# Band gap and mean nearest-neighbour distance of crystals that contain arsenic

To get a feel for how such data can be read, we start from a table of 17 crystals that contain arsenic. Their band gap and mean nearest-neighbour distance were calculated with r2SCAN in the unnamed code.

```
crystal        structure  band gap (eV)  mean nearest-neighbour distance (Å)
Cs2Ca2AsP           P4mm           1.95                                3.185
TlAs           CsCl type           0.00                                3.163
Mg3Cd3As4          P-43m           0.40                                2.691
BaRu2As2          I4/mmm           0.00                                2.631
Nb3AsP2               C2           0.00                                2.546
CdAs2             I4_122           0.62                                2.536
Al6Ag2As3PTe4       Fmm2           1.09                                2.531
Al6Sb3AsP2          P31m           0.77                                2.470
Al2InAs2P          I-4m2           1.71                                2.460
Ga3AlAs4             R3m           1.17                                2.453
Al3SbAsP            P3m1           0.83                                2.451
Al2Ga3InAs4P2         P1           1.52                                2.414
Al2GaAs2P             Cm           1.76                                2.400
Si5SnAs8              Pm           0.00                                2.373
Ga2In2As3N           R3m           0.00                                2.356
ZrAs2S6           P4_2/m           1.34                                2.197
TaNbAs2O10            Pm           0.58                                1.797
```

It is worth checking whether the mean nearest-neighbour distance and the band gap are related, but in this table there is no clear connection between them. Looking only at the mean nearest-neighbour distance, we could hardly tell Al2Ga3InAs4P2 (2.414 Å) from Si5SnAs8 (2.373 Å). Their band gap, on the other hand, is clearly different, with 1.52 eV and 0.00 eV.